For 6 crystals of space group P4mm that contain palladium we calculated the lattice parameter a and density of states near the Fermi level with PBE, using CP2K 2026.2, and the results are collected in the following table.

| crystal | a (Å) | DOS within 0.2 eV of the Fermi level (states/eV per atom) |
|---|---|---|
| Pd3PtSi4 | 3.41 | 0.22 |
| AlGaCoPd | 2.98 | 0.33 |
| AlGaNiPd | 2.98 | 0.39 |
| La2Pd3IrSi4 | 4.33 | 0.56 |
| La2Pd3IrGe4 | 4.45 | 0.59 |
| La2Pd3IrSn4 | 4.69 | 0.62 |

The density of states near the Fermi level spans from 0.22 states/eV per atom for Pd3PtSi4 to 0.62 states/eV per atom for La2Pd3IrSn4. The lattice parameter a and the density of states near the Fermi level mostly rise together here. Pd3PtSi4 and AlGaNiPd go against this. Although Pd3PtSi4 has the larger lattice parameter a of the two, 3.41 Å against 2.98 Å, its density of states near the Fermi level is lower, 0.22 states/eV per atom against 0.39 states/eV per atom. Replacing one element by heavier members of its group, La2Pd3IrSi4 0.56 states/eV per atom, La2Pd3IrGe4 0.59 states/eV per atom, La2Pd3IrSn4 0.62 states/eV per atom, raises the density of states near the Fermi level each time. If we split the table, the 3 crystals that contain lanthanum come to a mean density of states near the Fermi level of 0.59 states/eV per atom, compared with 0.31 states/eV per atom for the others.